Calculation results for sheets that contain oxygen, effective electron mass, ionisation energy and effective hole mass

Below are 6 sheets that contain oxygen. For each, the effective electron mass, ionisation energy and effective hole mass were calculated. The calculations used PBE in VASP.

```json
[
  {"crystal": "SnO2", "electron mass (mₑ)": 0.4, "ionisation energy (eV)": 8.3, "hole mass (mₑ)": 3.66},
  {"crystal": "CuAuBr2O4", "electron mass (mₑ)": 1.4, "ionisation energy (eV)": 6.5, "hole mass (mₑ)": 0.84},
  {"crystal": "CrClO", "electron mass (mₑ)": 1.0, "ionisation energy (eV)": 5.8, "hole mass (mₑ)": 0.65},
  {"crystal": "SrO", "electron mass (mₑ)": 0.8, "ionisation energy (eV)": 3.3, "hole mass (mₑ)": 0.59},
  {"crystal": "LaBiSe2O", "electron mass (mₑ)": 0.1, "ionisation energy (eV)": 5.3, "hole mass (mₑ)": 0.14},
  {"crystal": "LaBiSeSO", "electron mass (mₑ)": 0.1, "ionisation energy (eV)": 5.2, "hole mass (mₑ)": 0.11}
]
```

- Where the ionisation energy is higher, the effective hole mass is mostly larger too.
- LaBiSe2O is an exception. Its ionisation energy is higher than that of SrO, 5.3 eV against 3.3 eV. Yet its effective hole mass is smaller, 0.14 mₑ against 0.59 mₑ.
- The ionisation energy is highest for SnO2 and lowest for SrO. The values are 8.3 eV and 3.3 eV.